Listed are 10 crystals that contain carbon together with their volume per atom, density, formation energy and minimum direct gap. The values were calculated in VASP with PBE.

| crystal | structure | volume per atom (Å³) | density (g/cm³) | formation energy (eV/atom) | minimum direct gap (eV) |
|---|---|---|---|---|---|
| GeTe4C | C2 | 35.569 | 4.63 | 0.516 | 0.55 |
| CoCO3 | R-3c | 9.535 | 4.14 | −1.123 | 0.64 |
| Si6SnC7 | I-4m2 | 11.232 | 3.92 | −0.065 | 1.10 |
| SiPbC2 | I-42d | 14.011 | 7.68 | 0.623 | 1.48 |
| GeSiC2 | I-42d | 11.320 | 4.57 | 0.050 | 1.55 |
| Cs2PdC2 | P-3m1 | 30.397 | 4.33 | −0.033 | 1.73 |
| Si3Ge2C5 | Cm | 11.154 | 4.31 | −0.006 | 2.14 |
| Na4SiCO6 | C2 | 13.194 | 2.39 | −1.904 | 2.85 |
| TiSi2CO8 | P3 | 15.855 | 2.13 | −2.380 | 3.81 |
| Li2CO3 | C2/m | 9.430 | 2.17 | −1.833 | 4.70 |

Taken as a whole, the data suggest that a higher density is usually accompanied by a higher formation energy. CoCO3 and Si6SnC7 illustrate that the relation is not strict: CoCO3 has the higher density of the two (4.14 g/cm³ against 3.92 g/cm³), yet the lower formation energy (−1.123 eV/atom against −0.065 eV/atom). At the upper end of the density values stands SiPbC2, with 7.68 g/cm³. At the lower end stands TiSi2CO8, with 2.13 g/cm³. For the subset of 4 crystals that contain oxygen, the average density amounts to 2.71 g/cm³, whereas the other crystals give an average of 4.91 g/cm³.